Calculated gap between filled and empty levels and outward shift of the neighbours of point defects in crystals that contain selenium

This section collects the gap between filled and empty levels and outward shift of the neighbours of 12 point defects in crystals that contain selenium. Every value was obtained from r2SCAN calculations carried out in VASP.

```
crystal      crystal structure                                                       defect  gap between filled and empty levels (eV)  mean outward shift of neighbours (Å)
Sr4Se3S                  Pm-3m                           S-on-Se antisite, cell of 32 atoms                                      2.73                                -0.045
In2Se3                    P6_1                   Se vacancy (site 3 of 3), cell of 29 atoms                                      1.53                                -0.111
Cd6Se5S                     Cm                   Se vacancy (site 5 of 5), cell of 23 atoms                                      1.45                                -0.224
MgPbTeSe                   R3m                                 Te vacancy, cell of 27 atoms                                      0.76                                -0.075
Pb4Te2SeS                 Pmm2                           S-on-Se antisite, cell of 32 atoms                                      0.69                                -0.050
Pb5Se3S2                  C2/m                   Se vacancy (site 2 of 2), cell of 29 atoms                                      0.38                                -0.076
Cd3Hg3Se4S2               P3m1                   S vacancy (next to 4 Cd), cell of 35 atoms                                      0.37                                -0.338
CdHgTeSe                  Pmm2                          Te-on-Hg antisite, cell of 32 atoms                                      0.34                                 0.095
ZrSe2                   P2_1/c                                 Zr vacancy, cell of 23 atoms                                      0.00                                 0.107
CdHg2Te2Se                P3m1                          Te-on-Se antisite, cell of 24 atoms                                      0.00                                 0.118
ZrHf2Se6                     –  Se vacancy (next to 2 Hf and 1 Zr), sheet, cell of 26 atoms                                      0.00                                 0.332
CdPbTeSe                   R3m                          Te-on-Cd antisite, cell of 28 atoms                                      0.00                                 0.113
```

The gap between filled and empty levels and the outward shift of the neighbours broadly move in opposite directions. Where the gap between filled and empty levels is larger, the outward shift of the neighbours is usually smaller. Comparing the S-on-Se antisite in Sr4Se3S with the S vacancy in Cd3Hg3Se4S2 shows a departure from the tendency: the S-on-Se antisite in Sr4Se3S has the larger gap between filled and empty levels (2.73 eV versus 0.37 eV) but the larger outward shift of the neighbours (-0.045 Å versus -0.338 Å). Separating the table into the 5 crystals that contain sulfur and the rest gives mean values of the gap between filled and empty levels of 1.12 eV and 0.38 eV respectively.